Films that contain indium: minimum direct gap and ionisation energy

We calculated the minimum direct gap and ionisation energy of 13 films that contain indium with PBE0@PBE, using GPAW. The results are listed below. Before the calculations, each structure was relaxed using PBE.

| crystal | crystal structure | film | minimum direct gap (eV) | ionisation energy (eV) |
|---|---|---|---|---|
| Al3In2N5(11-20) | – | 8 Å, In at the surface | 2.681 | 6.009 |
| AlGaInP3(11-20) | P3m1 | 4.0 Å | 3.482 | 6.520 |
| GaInN2(110) | I-42d | 6.8 Å | 2.432 | 6.588 |
| In2SeS(100) | Pmn2_1 | 8.2 Å | 2.835 | 6.738 |
| LiInSe2(010) | Pna2_1 | 12.8 Å | 3.332 | 7.072 |
| Al2InN3(11-20) | P3m1 | 9.8 Å | 2.855 | 6.394 |
| AlIn2As3(100) | I-4m2 | 4.3 Å | 2.898 | 5.936 |
| In3SbAs2(110) | – | 13 Å, Sb at the surface | 1.276 | 5.188 |
| AlGa2InP4(010) | Cm | 7.9 Å | 3.079 | 6.232 |
| Al2Ga2InAs5(010) | Cm | 8.2 Å | 2.612 | 5.880 |
| InAlSb2(11-20) | R3m | 6.8 Å | 1.515 | 5.385 |
| InP(110) | zinc blende | 10.5 Å | 2.279 | 5.917 |
| GaInO3(0001) | R-3 | 4.8 Å | 3.550 | 6.983 |

The ionisation energy is highest for LiInSe2(010), at 7.072 eV, and lowest for In3SbAs2(110), at 5.188 eV. Crystals with a larger minimum direct gap mostly have a higher ionisation energy as well. The tendency does not hold for AlIn2As3(100) and GaInN2(110). Although AlIn2As3(100) has a larger minimum direct gap (2.898 eV against 2.432 eV), its ionisation energy of 5.936 eV is lower than the 6.588 eV of GaInN2(110). For the 3 entries that contain arsenic, the mean ionisation energy comes to 5.668 eV. The other entries average 6.384 eV.